## Crystals that contain gallium: calculated density and volume per atom

We calculate the density and volume per atom of 12 crystals that contain gallium with PBE, using GPAW, and collect the results in the table below. The mean atomic mass is not a result of the calculations. It follows directly from the formula.

| crystal | structure | density (g/cm³) | mean atomic mass (u) | volume per atom (Å³) |
|---|---|---|---|---|
| La6GaAs | P4/mmm | 6.87 | 122.26 | 29.54 |
| Al2GaInSb2As2 | Fmm2 | 4.67 | 78.98 | 28.08 |
| Ga5Sb2As3 | C2 | 5.17 | 81.69 | 26.26 |
| AlGaIn2Se3S3 | P1 | 4.92 | 65.94 | 22.26 |
| Lu2Ga3In3 | Pmm2 | 8.67 | 112.95 | 21.63 |
| Zr6GaSn | P-6m2 | 7.10 | 91.97 | 21.52 |
| GaCuSeS | Aem2 | 4.78 | 61.08 | 21.21 |
| Al2GaP3 | P3m1 | 2.85 | 36.10 | 21.06 |
| AlGa2In | Pmmm | 5.70 | 70.31 | 20.49 |
| Ga2Cd3Pt3 | Pmm2 | 11.89 | 132.74 | 18.53 |
| HfGa8 | I4/mmm | 7.43 | 81.81 | 18.27 |
| Cr4AlGaC2 | P-6m2 | 6.13 | 41.09 | 11.14 |

- The density ranges from 2.85 g/cm³ for Al2GaP3 up to 11.89 g/cm³ for Ga2Cd3Pt3.
- In general, a higher mean atomic mass goes with a higher density in this table.
- The tendency breaks for Al2GaInSb2As2 and Cr4AlGaC2. With 78.98 u against 41.09 u, the mean atomic mass of Al2GaInSb2As2 is higher, yet its density (4.67 g/cm³) is lower than that of Cr4AlGaC2 (6.13 g/cm³).
- The larger volume per atom of Al2GaInSb2As2 explains why it is less dense than Cr4AlGaC2 despite its heavier atoms. Each atom of Al2GaInSb2As2 occupies 28.08 Å³, compared with 11.14 Å³ in Cr4AlGaC2.
- Averaged over the 5 crystals that contain aluminium, the density comes to 4.85 g/cm³. The other crystals give a mean of 7.42 g/cm³.